### Density of states near the Fermi level and Fermi velocity of crystals of space group R-3m

The table gives the density of states near the Fermi level and Fermi velocity calculated for 16 crystals of space group R-3m. The calculations were performed with SIESTA 5.4.2 at the WC level. All calculations were performed on geometries previously relaxed with PBEsol.

```
crystal  DOS within 0.2 eV of the Fermi level (states/eV per atom)  mean Fermi velocity (×10⁵ m/s)
ZnCu                                                          0.27                          11.672
TiTaC2                                                        0.29                           6.847
AlAg                                                          0.31                          10.344
Ti2CN                                                         0.32                           6.180
AlCu                                                          0.32                           9.677
TaNbC2                                                        0.34                           7.461
Mo2N                                                          0.56                           4.172
WMo                                                           0.75                           6.898
FePt                                                          0.77                           4.411
FePd                                                          0.85                           3.911
Fe3Pd                                                         0.87                           3.074
Ru2N                                                          1.00                           4.627
CoNi                                                          1.07                           3.509
Co3Pd                                                         1.10                           2.951
Ni3Pd                                                         1.61                           2.575
PdPt3                                                         1.80                           3.677
```

- Of all entries, ZnCu shows the highest Fermi velocity (11.672 ×10⁵ m/s) and Ni3Pd the lowest (2.575 ×10⁵ m/s).
- In most cases, the density of states near the Fermi level is lower where the Fermi velocity is higher.
- Contrary to this tendency, AlCu has a higher Fermi velocity than TiTaC2 (9.677 ×10⁵ m/s against 6.847 ×10⁵ m/s), while its density of states near the Fermi level is higher (0.32 states/eV per atom against 0.29 states/eV per atom).
- An additional counterexample is provided by WMo relative to Ti2CN. The higher Fermi velocity is found for WMo (6.898 ×10⁵ m/s, as opposed to 6.180 ×10⁵ m/s), while the density of states near the Fermi level of WMo, at 0.75 states/eV per atom, is higher than that of Ti2CN at 0.32 states/eV per atom.